# Computed values of maximum gap near the Fermi level and distance to the site's neighbours for point defects in crystals that contain selenium

Listed here are 8 point defects in crystals that contain selenium together with their maximum gap near the Fermi level and distance to the site's neighbours, each calculated with LAK in VASP 6.6.1.

\begin{tabular}{lrrrr}
\hline
crystal & crystal structure & defect & max. gap near the Fermi level (eV) & mean distance to neighbours (Å) \\
\hline
Bi2Sb2Te4SeS & – & Pb-doped, sheet, cell of 20 atoms & 1.03 & 3.2541 \\
Li4PbSe2I2 & P4/mmm & 25\% S & 1.04 & 2.6214 \\
Cd4Se3S & P-43m & Br-doped, cell of 32 atoms & 1.28 & 2.9688 \\
ZnCd2SeS2 & Imm2 & 25\% In & 1.24 & 2.6447 \\
ZrPtSe2S2 & – & 25\% I, sheet & 0.33 & 3.2209 \\
WSeS & – & 25\% As, sheet & 1.50 & 2.5656 \\
Pb6SeS5 & C2/m & 16.7\% Bi & 1.21 & 2.9843 \\
PbSe & rock salt & 25\% Bi & 0.52 & 3.1498 \\
\hline
\end{tabular}

Of the crystals in the table, Pb-doped Bi2Sb2Te4SeS has the largest distance to the site's neighbours (3.2541 Å) and WSeS with 25% As the smallest (2.5656 Å). A larger maximum gap near the Fermi level generally goes together with a smaller distance to the site's neighbours in this table. Br-doped Cd4Se3S and Li4PbSe2I2 with 25% S run against this tendency. Br-doped Cd4Se3S has the larger maximum gap near the Fermi level of the two (1.28 eV against 1.04 eV), yet its distance to the site's neighbours is larger (2.9688 Å against 2.6214 Å).